## Change in volume per atom and density of states near the Fermi level of point defects in crystals that contain selenium

Calculations with r2SCAN+rVV10 in the unnamed code provided the change in volume per atom and density of states near the Fermi level of the 14 point defects in crystals that contain selenium in the table.

\begin{tabular}{lrrrr}
\hline
crystal & crystal structure & defect & change in volume (\%) & DOS within 0.4 eV of the Fermi level (states/eV per atom) \\
\hline
V2Se & P4/nmm & I-doped, cell of 24 atoms & 3.8 & 0.78 \\
In2Ni3Se2 & R-3m & Fe-doped, cell of 28 atoms & 1.0 & 0.42 \\
Bi3Se4 & R-3m & Br-doped, cell of 28 atoms & 0.9 & 0.40 \\
NbWTe2Se2 & P-6m2 & 12.5\% Sb & -1.0 & 0.38 \\
Zr3TiTe7Se & P3m1 & P-doped, cell of 36 atoms & -1.4 & 0.34 \\
ZrMoSe4 & P-6m2 & Sb-doped, cell of 24 atoms & 0.5 & 0.29 \\
Cd2SeS & P4/nmm & As-doped, cell of 32 atoms & 0.6 & 0.25 \\
Hf2Te3Se & P3m1 & As-doped, cell of 24 atoms & 0.7 & 0.25 \\
PtSe2 & CdI2 type & Na-doped, cell of 54 atoms & -1.9 & 0.22 \\
ThGeSe & I4/mmm & Bi-doped, cell of 30 atoms & 1.4 & 0.22 \\
GeSeS & P-3m1 & Hf-doped, cell of 24 atoms & 1.9 & 0.17 \\
PtSeS & C2/m & 8.33\% Sb & 2.6 & 0.14 \\
CdCu2SnTe2Se2 & Fmm2 & Ag-doped, cell of 32 atoms & 1.5 & 0.11 \\
Ge3Sb2Se6 & R3m & Cd-doped, cell of 33 atoms & -0.7 & 0.11 \\
\hline
\end{tabular}

The change in volume per atom and the density of states near the Fermi level show no systematic relation here. A mean density of states near the Fermi level of 0.17 states/eV per atom is found for the 3 crystals that contain germanium, and one of 0.33 states/eV per atom for the rest.